Table: work function and mean nearest-neighbour distance of films with (100) faces

For 20 films with (100) faces, the table lists work function and mean nearest-neighbour distance. These are calculated values, obtained with PBEsol in Quantum ESPRESSO 7.5.

| crystal | crystal structure | film | work function (eV) | mean nearest-neighbour distance (Å) |
|---|---|---|---|---|
| VO2(100) | rutile | 4.5 Å | 5.428 | 1.786 |
| NbRuO4(100) | Cmmm | 9.7 Å | 4.774 | 1.944 |
| Y2Sc2InN5(100) | C2/m | 4.8 Å | 3.739 | 2.047 |
| PdF2(100) | P4_2/mnm | 9.6 Å | 6.698 | 2.084 |
| TaNbN2(100) | Imm2 | 7.2 Å | 4.798 | 2.094 |
| Co2PdRe3B3(100) | – | 8 Å, Pd at the surface | 5.295 | 2.143 |
| VS2(100) | rutile | 14.2 Å | 5.774 | 2.242 |
| Ca2CuCl2O2(100) | I4/mmm | 9.6 Å | 4.516 | 2.273 |
| AlNi3Ge2(100) | – | 8 Å, Al at the surface | 4.271 | 2.337 |
| NbP2(100) | C2/m | 11.6 Å | 3.739 | 2.405 |
| MnCuAs(100) | P4/nmm | 8.9 Å | 4.487 | 2.415 |
| NbAsP(100) | – | 8 Å, As at the surface | 3.817 | 2.423 |
| Pt2Si(100) | I4/mmm | 9.8 Å | 5.297 | 2.434 |
| InPt2As(100) | Pmn2_1 | 5.6 Å | 4.754 | 2.522 |
| SrZnCuGe2(100) | I-4m2 | 8.5 Å | 3.793 | 2.591 |
| WMo(100) | Cmmm | 9.4 Å | 4.146 | 2.638 |
| CaMnSn(100) | P4/nmm | 8.9 Å | 3.480 | 2.766 |
| Ca3AgHg(100) | – | 8 Å, Ag at the surface | 2.945 | 3.001 |
| LaSn2(100) | Cmmm | 9.1 Å | 3.544 | 3.085 |
| CaLi2(100) | I4/mmm | 17.1 Å | 2.925 | 3.150 |

If you compare two crystals, the one with the larger mean nearest-neighbour distance usually has the smaller work function. Pt2Si(100) has a larger mean nearest-neighbour distance than Y2Sc2InN5(100) (2.434 Å against 2.047 Å), but its work function, 5.297 eV, is larger than that of Y2Sc2InN5(100), 3.739 eV. PdF2(100) and TaNbN2(100) have almost the same mean nearest-neighbour distance (2.084 Å and 2.094 Å), but their work function differs clearly (6.698 eV against 4.798 eV). The work function ranges from 2.925 eV for CaLi2(100) up to 6.698 eV for PdF2(100). The mean work function is 3.466 eV for the 4 crystals that contain calcium and 4.647 eV for all the others.